Table of lattice parameter a, density of states near the Fermi level, density and formation energy for crystals of space group P3m1 that contain nitrogen

Calculated lattice parameter a, density of states near the Fermi level, density and formation energy (method rVV10, code VASP) are tabulated for 7 crystals of space group P3m1 that contain nitrogen.

```
crystal,a (Å),DOS within 0.2 eV of the Fermi level (states/eV per atom),density (g/cm³),formation energy (eV/atom)
Ga2PN,3.57,0.086,4.66,-0.20
ZrTaNb2N4,3.05,0.232,9.32,-1.24
AlGaSbN,3.21,0.285,4.87,-0.09
ZrNb2VN4,3.02,0.301,7.28,-1.18
ZrHfNb2N4,3.11,0.307,9.08,-1.40
ZrNb2WN4,3.03,0.430,9.48,-0.95
TaNbN,3.14,0.450,11.34,-0.79
```

A higher density of states near the Fermi level mostly goes with a higher density. The trend does not hold for ZrNb2VN4 compared with ZrTaNb2N4. With a density of states near the Fermi level of 0.301 states/eV per atom against 0.232 states/eV per atom, ZrNb2VN4 still has the lower density, 7.28 g/cm³ against 9.32 g/cm³. The highest density of states near the Fermi level belongs to TaNbN and the lowest density of states near the Fermi level to Ga2PN. Calculations of this kind say nothing about synthesisability. Some of the crystals listed are known only on paper.